The table below lists the density of states near the Fermi level, work function, surface energy and mean nearest-neighbour distance of 12 films that contain tellurium, all calculated with PBE in VASP.

| crystal | crystal structure | film | DOS within 0.2 eV of the Fermi level (states/eV per atom) | work function (eV) | surface energy (J/m²) | mean nearest-neighbour distance (Å) |
|---|---|---|---|---|---|---|
| Pt3Te2Se4(010) | C2/m | 7.7 Å | 0.505 | 4.84 | 0.72 | 2.5080 |
| NiTe2(10-10) | CdI2 type | 16.6 Å | 0.557 | 4.75 | 0.44 | 2.5520 |
| IrTe2(100) | C2/m | 10.1 Å | 0.513 | 4.72 | 0.54 | 2.6099 |
| GaIn2Te3(100) | Immm | 8.7 Å | 0.462 | 4.61 | 0.26 | 2.9241 |
| PdSbTe(001) | P2_13 | 13.3 Å | 0.448 | 4.56 | 0.39 | 2.7009 |
| NiPtTe2(10-10) | P-3m1 | 7.2 Å | 0.578 | 4.54 | 0.33 | 2.6695 |
| CrTeC(100) | Pmn2_1 | 6.8 Å | 0.282 | 4.43 | 0.43 | 1.9929 |
| HfSiTe(100) | P4/nmm | 3.7 Å | 0.847 | 4.37 | 1.30 | 2.7230 |
| InPbTe2(11-20) | R-3m | 9.0 Å | 0.222 | 4.33 | 0.18 | 3.0066 |
| TaNbTeC(100) | Imm2 | 4.8 Å | 0.848 | 4.08 | 1.06 | 2.2596 |
| ZrTe(010) | Pnma | 5.7 Å | 0.809 | 3.76 | 0.89 | 2.8333 |
| LaTe(001) | rock salt | 13.0 Å | 0.766 | 2.94 | 0.36 | 3.2093 |

One trend stands out: when the surface energy is higher, the density of states near the Fermi level is in most cases higher too. Exceptions do occur, such as Pt3Te2Se4(010) compared with LaTe(001). With 0.72 J/m² against 0.36 J/m², Pt3Te2Se4(010) has the higher surface energy, but its density of states near the Fermi level (0.505 states/eV per atom) is lower than that of LaTe(001) (0.766 states/eV per atom). Among these crystals, TaNbTeC(100) has the highest density of states near the Fermi level (0.848 states/eV per atom). The lowest value, 0.222 states/eV per atom, is found for InPbTe2(11-20).